The table lists the gap between filled and empty levels and change in volume per atom of 10 sodium-doped crystals, calculated with PBEsol in Quantum ESPRESSO.

| crystal | crystal structure | defect | gap between filled and empty levels (eV) | change in volume (%) |
|---|---|---|---|---|
| K3TaO8 | I-42m | Na-doped, cell of 24 atoms | 3.05 | -3.1 |
| KH | rock salt | Na-doped, cell of 32 atoms | 2.97 | -2.1 |
| K3NbO8 | I-42m | Na-doped, cell of 48 atoms | 2.81 | -1.6 |
| RbH | rock salt | Na-doped, cell of 54 atoms | 2.69 | -1.8 |
| LiNbO2 | P6_3/mmc | Na-doped, cell of 32 atoms | 1.67 | 2.3 |
| MgZnCd2Se4 | Amm2 | Na-doped, cell of 32 atoms | 0.00 | 1.0 |
| Ca3GeO | Pm-3m | Na-doped, cell of 40 atoms | 0.00 | -0.2 |
| BaSr7Ti8O24 | Pm-3m | Na-doped, cell of 40 atoms | 0.00 | -0.3 |
| BaSr3F8 | R-3m | Na-doped, cell of 36 atoms | 0.00 | -0.1 |
| Ca2Si | Pnma | Na-doped, cell of 24 atoms | 0.00 | -1.5 |

For the 3 crystals that contain potassium, the gap between filled and empty levels averages 2.94 eV. The remaining crystals average 0.62 eV. A larger change in volume per atom is, for the most part, accompanied by a smaller gap between filled and empty levels. The tendency does not hold for Na-doped LiNbO2 and Na-doped Ca3GeO. Although Na-doped LiNbO2 has a larger change in volume per atom (2.3 %, against -0.2 % for Na-doped Ca3GeO), its gap between filled and empty levels of 1.67 eV is larger than the 0.00 eV of Na-doped Ca3GeO.